# Calculated band gap, lattice parameter a and density of crystals of space group P312

In the table below are the band gap, lattice parameter a and density of 13 crystals of space group P312. These values were not taken from elsewhere but calculated by us with r2SCAN in VASP. The column for mean atomic mass is derived from the formulas alone and required no calculation.

| crystal | band gap (eV) | mean atomic mass (u) | a (Å) | density (g/cm³) |
|---|---|---|---|---|
| GeSnO4 | 3.13 | 42.6 | 5.41 | 3.44 |
| CaTiMoO6 | 3.00 | 31.1 | 5.12 | 4.09 |
| CdMoSnO6 | 2.20 | 47.0 | 5.29 | 6.09 |
| BaNaVF6 | 1.13 | 36.1 | 5.59 | 3.68 |
| Ag5SnPbO6 | 0.00 | 73.9 | 5.87 | 8.33 |
| Al7Pt3WMo | 0.00 | 87.8 | 4.94 | 9.74 |
| Sn6CO | 0.00 | 92.5 | 6.02 | 7.06 |
| Al7Rh3WMo | 0.00 | 64.8 | 4.91 | 7.36 |
| TaNbAl10 | 0.00 | 45.3 | 4.97 | 4.72 |
| Ta6CN2 | 0.00 | 125.1 | 5.33 | 15.42 |
| ZrHfMo4N6 | 0.00 | 61.5 | 5.06 | 9.59 |
| TaAl10W | 0.00 | 52.9 | 4.91 | 5.68 |
| Ti6V3WSi6 | 0.00 | 49.5 | 7.33 | 5.68 |

For the rest of the table the mean lattice parameter a is 5.67 Å, whereas for the 4 crystals that contain aluminium it is 4.93 Å. Knowing the density of a crystal in this table tells us little about its lattice parameter a.